### Computed volume per atom and minimum optical phonon frequency of crystals of space group P4/mmm

SCAN calculations in VASP 6.6.1 supplied the volume per atom and minimum optical phonon frequency of the 7 crystals of space group P4/mmm in the following table. Mean atomic masses were obtained from the formulae rather than computed.

```
crystal    mean atomic mass (u)  volume per atom (Å³)  min. optical phonon at Γ (cm⁻¹)
GaAlN2                     31.2                 8.814                              293
ScInN2                     46.9                12.033                              236
HfTa                      179.7                19.438                               35
AgAu2N                    129.0                19.267                              -30
InAlN2                     42.5                10.698                              -84
ZrAl2PbO6                  44.8                10.069                             -249
YAlN2                      36.0                12.051                             -346
```

Between volume per atom and minimum optical phonon frequency the table reveals no consistent trend. Similar values of volume per atom need not imply similar values of minimum optical phonon frequency: ScInN2 and YAlN2 have 12.033 Å³ and 12.051 Å³, but 236 cm⁻¹ and -346 cm⁻¹. Any negative phonon frequency in the table is to be read as an imaginary frequency. It indicates that the structure is unstable in this form.